**Calculated formation energy and band gap for crystals of space group Cmmm that contain chlorine**

The table below lists the formation energy and band gap of 8 crystals of space group Cmmm that contain chlorine. All values were calculated with PBEsol in GPAW.

| crystal | formation energy (eV/atom) | band gap (eV) |
|---|---|---|
| NiCuCl4 | −0.5828 | 0.0 |
| MnCuCl4 | −0.8161 | 0.0 |
| TlBiCl4 | −0.9990 | 1.5 |
| NaMnCl4 | −1.2229 | 0.0 |
| Cs6BrCl5 | −1.9947 | 4.8 |
| K2Ca2BrCl5 | −2.2245 | 4.5 |
| Rb2Ca2BrCl5 | −2.2629 | 4.6 |
| Cs2Ca2BrCl5 | −2.3173 | 5.0 |

The band gap rises at every step along K2Ca2BrCl5 4.5 eV, Rb2Ca2BrCl5 4.6 eV, Cs2Ca2BrCl5 5.0 eV. In this series one element is replaced by the next one down its group, and nothing else changes. The formation energy and the band gap tend to run in opposite directions here. Where the formation energy is higher, the band gap is mostly smaller. TlBiCl4 and NaMnCl4 show an exception. The formation energy is higher for TlBiCl4 (−0.9990 eV/atom, against −1.2229 eV/atom for NaMnCl4), yet the band gap of TlBiCl4 is larger: 1.5 eV against 0.0 eV. A mean band gap of 4.7 eV is found for the 4 crystals that contain bromine, against 0.4 eV for all other crystals in the table. As a rule, PBEsol gives band gaps that are smaller than the measured values.